The band gap, density of states near the Fermi level and surface energy of 7 films with (11-20) faces fill the table below. None of these numbers is measured. The unnamed code computes them all with PBE.

| crystal | crystal structure | film | band gap (eV) | DOS within 0.2 eV of the Fermi level (states/eV per atom) | surface energy (J/m²) |
|---|---|---|---|---|---|
| Ag2F(11-20) | CdI2 type | 4.6 Å | 0.0 | 0.24 | 0.6 |
| Zn2Cu5(11-20) | R-3m | 6.6 Å | 0.0 | 0.39 | 1.3 |
| CoCuSi4(11-20) | R-3m | 3.9 Å | 0.0 | 0.41 | 1.2 |
| ZrHfNbN3(11-20) | P3m1 | 8.0 Å | 0.0 | 0.50 | 2.4 |
| Zr2SnC(11-20) | P6_3/mmc | 8.4 Å | 0.0 | 0.51 | 1.9 |
| TiNb3C2N2(11-20) | P-6m2 | 4.6 Å | 0.0 | 0.82 | 2.8 |
| AlNi(11-20) | R-3m | 4.1 Å | 0.0 | 0.91 | 1.8 |

Between Ag2F(11-20), at 0.6 J/m², and TiNb3C2N2(11-20), at 2.8 J/m², lie the surface energies of all the other crystals. Crystals with a higher density of states near the Fermi level mostly have a higher surface energy as well. With a density of states near the Fermi level of 0.91 states/eV per atom, AlNi(11-20) outranks ZrHfNbN3(11-20) at 0.50 states/eV per atom. Its surface energy, however, comes out lower: 1.8 J/m² for AlNi(11-20) against 2.4 J/m² for ZrHfNbN3(11-20).